**Summary of formation energy and volume per atom across crystals that contain copper**

The table lists formation energy and volume per atom for 11 crystals that contain copper, calculated with PET-OMAD-S+D3(BJ) in UPET. The mean atomic mass follows directly from the formula and is not a calculated value.

```
crystal	mean atomic mass (u)	formation energy (eV/atom)	volume per atom (Å³)
CuSbTe2 (Pnma)	110.1	0.02	26.563
CdCu2SiTe4 (I-42m)	97.2	-0.03	26.447
Cu2HgSnSe4 (I-42m)	95.3	-0.19	23.283
CdCu2SnSe4 (I-42m)	84.3	-0.27	23.163
MgCu2SnSe4 (I-42m)	73.2	-0.43	22.756
CuSbSe2 (Pnma)	85.8	-0.15	21.863
Cu2ZnSnSe4 (I-4)	78.4	-0.30	21.860
Cu2ZnSnSe4 (I-42m)	78.4	-0.30	21.858
ZnCu2SnSe2S2 (P1)	66.7	-0.42	20.249
CuInS2 (I-42d)	60.6	-0.55	20.136
CuSbS2 (Pnma)	62.4	-0.37	19.111
```

The formation energy ranges from -0.55 eV/atom for CuInS2 to 0.02 eV/atom for CuSbTe2. The formation energy and the mean atomic mass tend to rise together, with some exceptions.

CuSbS2 and MgCu2SnSe4 run against this: CuSbS2 has the higher formation energy (-0.37 eV/atom against -0.43 eV/atom), yet its mean atomic mass is lower, 62.4 u against 73.2 u. Mean formation energy: -0.45 eV/atom for the 3 crystals that contain sulfur, -0.21 eV/atom for the rest.